## Density and mean nearest-neighbour distance computed for crystals of space group P3m1

Here are 11 crystals of space group P3m1 with their density and mean nearest-neighbour distance. The values were calculated with r2SCAN+rVV10, using VASP. The mean atomic mass column did not need any calculation, since it comes straight from the chemical formula.

```
crystal      density (g/cm³)  mean nearest-neighbour distance (Å)  mean atomic mass (u)
CaAlSiH                 2.31                               2.0777                  24.0
SiGe                    3.92                               2.3846                  50.4
GaSbP2                  4.06                               2.4326                  63.4
AlB5Sb2N4               4.27                               1.8481                  31.7
Zr2Si4GeC5              4.52                               1.9892                  35.6
Si2SnC3                 4.63                               1.8732                  35.2
Ga2PN                   4.95                               2.0798                  46.1
InAgAsCl                5.01                               2.5456                  83.3
Si3Ge2Sn3C4             5.19                               2.0723                  52.8
BSb                     6.04                               2.2490                  66.3
Hf2NbC2N               11.50                               2.2460                  81.3
```

The mean nearest-neighbour distance is largest for InAgAsCl (2.5456 Å) and smallest for AlB5Sb2N4 (1.8481 Å). As a rough guide, the crystals whose mean atomic mass is higher are mostly also the ones whose mean nearest-neighbour distance is larger. The tendency does not hold for Zr2Si4GeC5 and CaAlSiH. Although Zr2Si4GeC5 has a higher mean atomic mass (35.6 u against 24.0 u), its mean nearest-neighbour distance (1.9892 Å) is smaller than that of CaAlSiH (2.0777 Å).